Minimum direct gap, effective electron mass and density of crystals that contain lithium

The table lists the minimum direct gap, effective electron mass and density of 11 crystals that contain lithium, calculated with LDA in VASP.

| crystal | minimum direct gap (eV) | electron mass (mₑ) | density (g/cm³) |
|---|---|---|---|
| Li2Bi2Se3S (Imm2) | 0.62 | 0.1 | 6.5 |
| LiBeAs (P4/nmm) | 1.30 | 0.3 | 3.7 |
| LiGaO2 (P4/mmm) | 1.48 | 0.2 | 5.6 |
| Na5LiS6 (Amm2) | 1.60 | 0.3 | 2.2 |
| LiNbO2 (P6_3/mmc) | 1.67 | 1.6 | 6.0 |
| Cs2LiSbI6 (Fm-3m) | 2.11 | 0.3 | 4.9 |
| KLiTa2O6 (Pmm2) | 2.20 | 0.5 | 6.8 |
| NaLiTa2O6 (Pmm2) | 2.23 | 0.5 | 6.7 |
| BaLiTeF (P4/nmm) | 2.50 | 0.5 | 5.3 |
| Li2GeS3 (Cc) | 2.54 | 1.0 | 2.6 |
| Li3Sb (Fm-3m) | 2.71 | 0.4 | 3.6 |

The density is highest for KLiTa2O6 (6.8 g/cm³) and lowest for Na5LiS6 (2.2 g/cm³). No clear link between minimum direct gap and density is visible here. Though BaLiTeF and Li2GeS3 differ little in minimum direct gap (2.50 eV against 2.54 eV), their densities differ clearly (5.3 g/cm³ against 2.6 g/cm³). The 4 crystals that contain oxygen have a mean density of 6.3 g/cm³, the others one of 4.1 g/cm³.